This table covers 14 films that contain sulfur. Listed are mean nearest-neighbour distance, minimum direct gap and electron affinity, calculated at the r2SCAN level with GPAW.

| crystal | crystal structure | film | mean nearest-neighbour distance (Å) | minimum direct gap (eV) | electron affinity (eV) |
|---|---|---|---|---|---|
| K2S(111) | antifluorite | 8.5 Å | 3.195 | 2.60 | 0.80 |
| Rb2S(111) | antifluorite | 18.1 Å | 3.363 | 2.41 | 0.75 |
| Na4SeS(101) | P4/mmm | 3.8 Å | 2.823 | 2.69 | 1.39 |
| PtS(101) | P4_2/mmc | 9.0 Å | 2.271 | 0.80 | 5.05 |
| Li2S(11-20) | P6_3/mmc | 5.8 Å | 2.311 | 3.50 | 1.75 |
| Cd3Se2S(100) | I-4m2 | 6.5 Å | 2.553 | 1.89 | 4.01 |
| MgS(001) | rock salt | 7.8 Å | 2.554 | 3.98 | 2.34 |
| GaCuS2(110) | I-42d | 11.3 Å | 2.262 | 1.65 | 3.88 |
| CdHgTeS(11-20) | P3m1 | 8.7 Å | 2.574 | 1.40 | 4.36 |
| BaS(11-20) | NiAs type | 8.7 Å | 3.063 | 2.50 | 1.78 |
| CsLiS(11-20) | P6_3/mmc | 6.4 Å | 2.643 | 2.37 | 1.44 |
| InCuSeS(010) | Cc | 4.0 Å | 2.341 | 1.78 | 3.82 |
| YTlS2(11-20) | R-3m | 7.9 Å | 2.737 | 2.54 | 2.79 |
| TlBS3(010) | P2_1/c | 11.8 Å | 2.158 | 2.40 | 2.74 |

Mean nearest-neighbour distance is largest for Rb2S(111) (3.363 Å) and smallest for TlBS3(010) (2.158 Å). Mean nearest-neighbour distance generally runs against electron affinity: crystals whose electron affinity is larger mostly have a smaller mean nearest-neighbour distance. CdHgTeS(11-20) and TlBS3(010) run against this tendency. CdHgTeS(11-20) has the larger electron affinity, 4.36 eV against 2.74 eV, yet its mean nearest-neighbour distance is larger: 2.574 Å against 2.158 Å.